### Computed values for films that contain aluminium: work function and surface energy

For 20 films that contain aluminium we have calculated the work function and surface energy with PBE, using GPAW 26.7.0, and the results are collected in the following table.

| crystal | crystal structure | film | work function (eV) | surface energy (J/m²) |
|---|---|---|---|---|
| YAlPd(10-10) | P-62m | 6.2 Å | 2.941 | 1.330 |
| Y3Al2(100) | P4_2/mnm | 12.4 Å | 3.247 | 1.193 |
| Nb2AlC(11-20) | P6_3/mmc | 6.2 Å | 3.534 | 2.581 |
| LiAl(110) | Fd-3m | 4.5 Å | 3.654 | 0.689 |
| SrAl4(100) | I4/mmm | 8.9 Å | 3.723 | 0.793 |
| HfAl3(100) | I4/mmm | 4.0 Å | 3.972 | 1.693 |
| Al12Mo(001) | Im-3 | 11.4 Å | 4.049 | 1.179 |
| Al6Cu2Ru(10-10) | P-3m1 | 3.5 Å | 4.070 | 1.423 |
| Al6Co(001) | C2/m | 6.3 Å | 4.097 | 0.887 |
| Zn2Al5(100) | C2/m | 14.1 Å | 4.118 | 0.751 |
| AlCo(11-20) | R-3m | 6.8 Å | 4.126 | 1.857 |
| AlWCN(11-20) | P3m1 | 9.4 Å | 4.135 | 1.665 |
| Al2Pd(111) | antifluorite | 10.3 Å | 4.182 | 1.099 |
| VAl(110) | P4/mmm | 7.6 Å | 4.245 | 1.819 |
| ZrAl3(100) | I4/mmm | 10.0 Å | 4.247 | 1.690 |
| Al4CuIr(100) | I422 | 12.1 Å | 4.248 | 1.484 |
| Al2Cu(101) | I4/mcm | 9.5 Å | 4.522 | 1.126 |
| AlRu(110) | CsCl type | 10.6 Å | 4.719 | 2.237 |
| AlBAs2(110) | C2/m | 7.0 Å | 4.737 | 0.897 |
| AlNi(110) | CsCl type | 18.4 Å | 4.753 | 1.595 |

- One looks in vain here for a clear link between the work function and the surface energy.
- Of all the crystals in the table, Nb2AlC(11-20) has the highest surface energy, 2.581 J/m², and LiAl(110) the lowest, 0.689 J/m².
- In work function, Zn2Al5(100) and AlCo(11-20) are almost alike, at 4.118 eV and 4.126 eV. In surface energy they are not: Zn2Al5(100) has 0.751 J/m², AlCo(11-20) has 1.857 J/m².